The table lists band gap and volume per atom for 8 crystals that contain oxygen. All values were calculated with revPBE in SIESTA. Keep in mind that revPBE usually gives band gaps smaller than the measured values.

| crystal | structure | band gap (eV) | volume per atom (Å³) |
|---|---|---|---|
| VFeO3 | R32 | 0.00 | 10.3 |
| Ca2NbBiO6 | P4/mmm | 0.00 | 15.6 |
| InCuO | Cmme | 0.00 | 19.2 |
| Sr2VO4 | I4/mmm | 0.00 | 13.7 |
| SrTiO3 | P4mm | 1.82 | 12.5 |
| HfSnO4 | I4_1/a | 2.59 | 11.9 |
| Mg2ZnO3 | Immm | 2.71 | 10.1 |
| TiO2 | P6_222 | 3.30 | 20.3 |

Band gap does not tell us much about volume per atom here. There is no clear pattern.